# Results for crystals of space group R-3m: density of states near the Fermi level and mean nearest-neighbour distance

Calculated values of density of states near the Fermi level and mean nearest-neighbour distance for 8 crystals of space group R-3m are given below. All runs used r2SCAN in VASP.

| crystal | DOS within 0.2 eV of the Fermi level (states/eV per atom) | mean nearest-neighbour distance (Å) |
|---|---|---|
| NbMoN2 | 0.671 | 2.1846 |
| Ta2SiC | 0.633 | 2.3204 |
| Ta2GeC | 0.557 | 2.3334 |
| Ni3Cu3Si2 | 0.377 | 2.3988 |
| Ta2WB6 | 0.344 | 1.9573 |
| Zn2SbBr | 0.238 | 2.7991 |
| Li3In2 | 0.199 | 2.8331 |
| Cd4SnTe5 | 0.144 | 3.0391 |

Of the crystals in the table, Cd4SnTe5 had the largest mean nearest-neighbour distance (3.0391 Å) and Ta2WB6 the smallest mean nearest-neighbour distance (1.9573 Å). Crystals with a higher density of states near the Fermi level mostly had a smaller mean nearest-neighbour distance. Ta2SiC and Ta2WB6 were one exception. Although Ta2SiC had the higher density of states near the Fermi level (0.633 states/eV per atom, against 0.344 states/eV per atom for Ta2WB6), its mean nearest-neighbour distance of 2.3204 Å was larger than the 1.9573 Å of Ta2WB6.